Elastic constant C44, Poisson's ratio, elastic constant C11 and shear modulus of crystals that contain gold

The table lists the elastic constant C44, Poisson's ratio, elastic constant C11 and shear modulus of 14 crystals that contain gold, as calculated with PET-OMat-S in UPET.

\begin{tabular}{lrrrr}
\hline
crystal & C44 (GPa) & Poisson's ratio & C11 (GPa) & shear modulus (GPa) \\
\hline
MgAu (CsCl type) & 48 & 0.32 & 104.80 & 32.5 \\
ScAuGe (half-Heusler) & 54 & 0.34 & 127.87 & 35.7 \\
NiAuSnBi (P3m1) & 30 & 0.35 & 118.15 & 27.4 \\
VZn2Au (P4/mmm) & 55 & 0.35 & 215.77 & 40.0 \\
Cu3Au (Cu3Au type) & 60 & 0.37 & 173.09 & 41.6 \\
GaCoAgAu (P4mm) & 44 & 0.38 & 137.14 & 28.2 \\
NiAu4 (Im-3m) & 50 & 0.39 & 125.67 & 27.4 \\
In4AuSb5 (R3m) & 6 & 0.39 & 59.56 & 9.3 \\
CuAgAu3Sn3 (P3m1) & 26 & 0.40 & 83.20 & 15.3 \\
InAgAu4Sn6 (P3m1) & 14 & 0.42 & 68.64 & 10.3 \\
Co3Au3Sn2 (P-6m2) & 45 & 0.42 & 115.71 & 18.9 \\
Al2AuPd (Heusler) & 47 & 0.43 & 145.61 & 19.7 \\
CdNi2Au2Ge (P-6m2) & 8 & 0.43 & 175.77 & 18.5 \\
FeAu7 (Fm-3m) & 21 & 0.45 & 145.67 & 13.9 \\
\hline
\end{tabular}

- The highest Poisson's ratio in the table is found for FeAu7 (0.45), the lowest for MgAu (0.32).
- The Poisson's ratio is mostly lower where the shear modulus is higher.
- Against this trend, the Poisson's ratio of Al2AuPd (0.43) is higher than that of In4AuSb5 (0.39), even though the shear modulus of Al2AuPd (19.7 GPa) is higher than that of In4AuSb5 (9.3 GPa).